**Calculated net spin moment per atom, work function, surface energy and mean nearest-neighbour distance of films with (111) faces**

The table lists the net spin moment per atom, work function, surface energy and mean nearest-neighbour distance of 9 films with (111) faces, which we calculate with PBE in VASP 6.6.1.

| crystal | crystal structure | film | net moment per atom (μB) | work function (eV) | surface energy (J/m²) | mean nearest-neighbour distance (Å) |
|---|---|---|---|---|---|---|
| Ni(111) | fcc | 8.1 Å | 0.67 | 5.059 | 1.91 | 2.4660 |
| Co(111) | Fd-3m | 9.4 Å | 1.74 | 4.970 | 2.39 | 2.3803 |
| GaNi3(111) | Cu3Au type | 4.1 Å | 0.28 | 4.821 | 1.62 | 2.4572 |
| Ni3Pt(111) | Cu3Au type | 8.4 Å | 0.64 | 5.172 | 1.74 | 2.5426 |
| Fe(111) | bcc | 10.6 Å | 2.38 | 3.902 | 2.74 | 2.3994 |
| Fe3Pt(111) | Cu3Au type | 8.6 Å | 2.20 | 4.818 | 1.90 | 2.6119 |
| MnNi3(111) | Cu3Au type | 6.2 Å | 1.36 | 4.757 | 2.01 | 2.4913 |
| Ni3Pd(111) | Cu3Au type | 6.3 Å | 0.63 | 5.005 | 1.69 | 2.5182 |
| Fe3Pd(111) | Cu3Au type | 6.5 Å | 2.20 | 4.686 | 1.83 | 2.5814 |

Among the crystals, Fe(111) reaches the largest net spin moment per atom with 2.38 μB, while GaNi3(111) shows the smallest net spin moment per atom with 0.28 μB. The surface energy and the net spin moment per atom tend to move together: where the surface energy is higher, the net spin moment per atom is usually larger too. A case that does not fit is the comparison of MnNi3(111) (surface energy 2.01 J/m², net spin moment per atom 1.36 μB) with Fe3Pd(111) (surface energy 1.83 J/m², net spin moment per atom 2.20 μB), where the higher surface energy is accompanied by a smaller net spin moment per atom. For the 5 crystals that contain nickel, the mean net spin moment per atom is 0.72 μB, compared with 2.13 μB for the rest. Ni(111) and Fe3Pt(111) have nearly the same surface energy (1.91 J/m² and 1.90 J/m²), but clearly different values of the net spin moment per atom (0.67 μB and 2.20 μB).